# Effective hole mass and band gap for a set of crystals that contain tin

The table below lists the effective hole mass and band gap of 17 crystals that contain tin, calculated with PBE+D3(BJ) in CP2K.

```
crystal,hole mass (mₑ),band gap (eV)
SnSiO4 (P2),6.468,2.1
SnSiO4 (C2),4.277,2.5
Sn4Se3S5 (Pm),2.547,0.4
GeSnS4 (I4_1/a),1.500,0.8
SrSnS3 (Pnma),0.842,0.6
Sn3Se2S4 (P3m1),0.763,0.8
Ag2SnPbSe4 (I-4),0.707,0.5
Si5SnC6 (P31m),0.681,2.5
SnTeO4 (Cmmm),0.626,0.5
Sn3SeS5 (R3),0.619,0.8
SnSeS (Cm),0.594,0.6
Sn5Se2S8 (P3m1),0.579,0.7
Sn3Se2S4 (C2/m),0.562,0.6
ZnSn3O4 (P4mm),0.489,0.6
Zn4SiGeSn2N8 (P1),0.478,1.3
Zn2GeSnN4 (Pc),0.316,0.9
Mg2SnS3 (Immm),0.231,0.8
```

SnSiO4 (P2) has the largest effective hole mass in the table, 6.468 mₑ, and Mg2SnS3 the smallest, 0.231 mₑ. We see no clear connection between the effective hole mass and the band gap among these crystals. The mean effective hole mass is 2.976 mₑ among the 4 crystals that contain silicon and 0.798 mₑ among all others.